Crystals of space group P6/mmm that contain copper: lattice parameter a, density and formation energy

This table covers 10 crystals of space group P6/mmm that contain copper. It shows lattice parameter a, density and formation energy. Each value is a PBEsol result from the unnamed code.

<table>
<tr><th>crystal</th><th>a (Å)</th><th>density (g/cm³)</th><th>formation energy (eV/atom)</th></tr>
<tr><td>ThCu2H2</td><td>4.24</td><td>10.10</td><td>−0.3105</td></tr>
<tr><td>YCu5</td><td>4.96</td><td>7.88</td><td>−0.1928</td></tr>
<tr><td>SrZn3Cu2</td><td>5.37</td><td>6.77</td><td>−0.1645</td></tr>
<tr><td>CaCu5</td><td>5.00</td><td>6.84</td><td>−0.1044</td></tr>
<tr><td>SrCu5</td><td>5.18</td><td>7.32</td><td>−0.0423</td></tr>
<tr><td>TaCu2</td><td>4.21</td><td>12.80</td><td>0.0133</td></tr>
<tr><td>Nb4Cu3</td><td>4.90</td><td>8.97</td><td>0.0140</td></tr>
<tr><td>Cu2Mo</td><td>4.19</td><td>9.80</td><td>0.2361</td></tr>
<tr><td>Cu3W4</td><td>4.75</td><td>16.03</td><td>0.2864</td></tr>
<tr><td>Cu2W</td><td>4.16</td><td>13.54</td><td>0.3508</td></tr>
</table>

Density and lattice parameter a tend to move in opposite directions. Where the density is higher, the lattice parameter a is mostly smaller. Cu3W4 goes against this. Its density is higher than that of Cu2Mo, 16.03 g/cm³ against 9.80 g/cm³. Yet its lattice parameter a is larger: 4.75 Å against 4.19 Å.